**Table of maximum atomic spin moment and maximum gap near the Fermi level, point defects in crystals that contain oxygen**

Listed: maximum atomic spin moment and maximum gap near the Fermi level of 8 point defects in crystals that contain oxygen. All values were calculated with LDA in Quantum ESPRESSO.

\begin{tabular}{lrrrr}
\hline
crystal & crystal structure & defect & max. spin moment of an atom (μB) & max. gap near the Fermi level (eV) \\
\hline
BaAu2O4 & I4\_1/a & Au vacancy, cell of 27 atoms & 0.38 & 1.36 \\
ScIn3O6 & R3 & Pb-doped, cell of 40 atoms & 0.13 & 1.37 \\
LiAlC2O6 & R-3 & P-doped, cell of 40 atoms & 0.17 & 1.64 \\
In2O3 & R-3c & 25\% Li & 0.34 & 2.23 \\
Mg2TiGeO6 & R3 & Ti interstitial, cell of 41 atoms & 0.35 & 2.31 \\
Mg2AlGa3O8 & Imm2 & Mg vacancy, cell of 27 atoms & 0.31 & 2.81 \\
ScAlO3 & R3c & Cd-doped, cell of 40 atoms & 0.11 & 4.26 \\
LiAlO2 & R-3m & F interstitial, cell of 29 atoms & 0.42 & 5.06 \\
\hline
\end{tabular}

- The largest maximum gap near the Fermi level in the table is found for the F interstitial in LiAlO2 (5.06 eV), the smallest for the Au vacancy in BaAu2O4 (1.36 eV).
- No tendency linking the maximum atomic spin moment to the maximum gap near the Fermi level can be made out from these values.
- Averaged over the 4 crystals that contain aluminium, the maximum gap near the Fermi level is 3.44 eV. Over the remaining crystals it is 1.82 eV.
- Similar maximum gap near the Fermi level, different maximum atomic spin moment: the Au vacancy in BaAu2O4 has 1.36 eV and 0.38 μB, Pb-doped ScIn3O6 has 1.37 eV and 0.13 μB.